## Crystals that contain indium: formation energy, band gap and mean nearest-neighbour distance

The table below gives the formation energy, band gap and mean nearest-neighbour distance of 15 crystals that contain indium, calculated with LDA in Quantum ESPRESSO. One column is not a result of the calculations at all: the mean atomic mass is given by the formula.

| crystal | formation energy (eV/atom) | mean atomic mass (u) | band gap (eV) | mean nearest-neighbour distance (Å) |
|---|---|---|---|---|
| InCuO (Cmme) | -0.57 | 64.8 | 0.000 | 1.967 |
| In3Ag2Au (Amm2) | -0.03 | 126.2 | 0.000 | 2.841 |
| GaIn2Sb3 (I-4m2) | -0.09 | 110.8 | 0.000 | 2.713 |
| InCu2Au (P-3m1) | 0.14 | 109.7 | 0.000 | 2.627 |
| YMg4In (F-43m) | -0.01 | 50.2 | 0.000 | 3.070 |
| InAuO (Cmme) | -0.37 | 109.3 | 0.000 | 2.099 |
| Al3In3Sb5P (P3m1) | -0.10 | 88.8 | 0.000 | 2.639 |
| In3BN4 (P3m1) | -0.06 | 51.4 | 0.265 | 1.911 |
| Ga2InN3 (P3m1) | -0.52 | 49.4 | 0.587 | 1.951 |
| YSc2InN4 (Pmm2) | -1.64 | 43.7 | 0.631 | 2.238 |
| AlInHgSe4 (I-4) | -0.54 | 94.0 | 0.808 | 2.454 |
| ScInCS (P3m1) | -0.35 | 51.0 | 0.916 | 2.186 |
| AlIn3P4 (P-43m) | -0.31 | 61.9 | 1.246 | 2.423 |
| ScAlInN3 (C2/m) | -1.17 | 38.1 | 2.127 | 2.082 |
| ScGa2InO6 (P-3m1) | -2.57 | 39.5 | 2.367 | 1.955 |

If we split the table, the 4 crystals that contain scandium average 1.510 eV in band gap, and the rest average 0.264 eV. In most cases, going to a crystal with a larger band gap brings a lower mean atomic mass. The tendency does not hold everywhere. Take AlInHgSe4 and YMg4In: AlInHgSe4 has the larger band gap, 0.808 eV against 0.000 eV, but its mean atomic mass of 94.0 u is higher than the 50.2 u of YMg4In.